Table of minimum direct gaps: crystals of three elements

For this sheet I ran PBEsol calculations in Quantum ESPRESSO 7.5 on 14 crystals of three elements. The table gives the resulting minimum direct gaps. I did not calculate the mean atomic mass. It is fixed by the chemical formula alone.

| crystal | mean atomic mass (u) | minimum direct gap (eV) |
|---|---|---|
| Tl2BrF (P4/mmm) | 126.9 | 1.219 |
| Ba2CdS3 (Pnma) | 80.5 | 2.119 |
| Rb2CdCl4 (I4/mmm) | 60.7 | 3.647 |
| AlInP2 (F-43m) | 50.9 | 1.176 |
| Ga3In2N5 (R-3m) | 50.9 | 0.768 |
| SrZrO3 (Amm2) | 45.4 | 3.709 |
| KBiF6 (P4_2/mcm) | 45.3 | 2.946 |
| MgGeP2 (P-4m2) | 39.7 | 0.222 |
| NbGaO4 (Cmmm) | 37.8 | 1.593 |
| Li6SbAs (R-3m) | 29.8 | 1.535 |
| NaCuO2 (Cmcm) | 29.6 | 0.931 |
| NaAlO2 (Fd-3m) | 20.5 | 1.446 |
| Na2SO4 (Fddd) | 20.3 | 5.114 |
| NaH2N (Fddd) | 9.8 | 1.894 |

The minimum direct gap is largest for Na2SO4, with 5.114 eV, and smallest for MgGeP2, with 0.222 eV. In this table I find no clear relation between the mean atomic mass and the minimum direct gap. For NaAlO2 the mean atomic mass is 20.5 u, for Na2SO4 it is 20.3 u, nearly the same value. The minimum direct gap, in contrast, is 1.446 eV for NaAlO2 and 5.114 eV for Na2SO4.